Crystals of space group P3m1 compared by mean nearest-neighbour distance and density

Calculations with SevenNet-0 in SevenNet 0.13.0 give the mean nearest-neighbour distance and density of 8 crystals of space group P3m1, collected in the table below. Of all the numbers in the table, only the mean atomic mass is fixed by the formula instead of calculated.

| crystal | mean nearest-neighbour distance (Å) | mean atomic mass (u) | density (g/cm³) |
|---|---|---|---|
| Al3Sb2As | 2.575 | 66.56 | 4.0 |
| Mn5HgSe2S4 | 2.467 | 63.46 | 4.3 |
| ZnCd2SeS2 | 2.513 | 72.22 | 4.7 |
| Al2Ga2AsN3 | 1.993 | 38.79 | 4.8 |
| GeSn | 2.633 | 95.67 | 5.3 |
| CdHgS2 | 2.585 | 94.28 | 5.9 |
| La3AlO6 | 2.259 | 53.97 | 6.0 |
| TiTaNbC3 | 2.209 | 59.63 | 9.0 |

Where the mean nearest-neighbour distance is larger, the mean atomic mass is mostly higher too. Not every pair fits. With a mean nearest-neighbour distance of 2.575 Å, Al3Sb2As is ahead of ZnCd2SeS2 at 2.513 Å, but its mean atomic mass of 66.56 u is lower than the 72.22 u of ZnCd2SeS2. In mean nearest-neighbour distance, Al3Sb2As and CdHgS2 hardly differ (2.575 Å and 2.585 Å), yet the mean atomic mass of Al3Sb2As is 66.56 u while that of CdHgS2 is 94.28 u.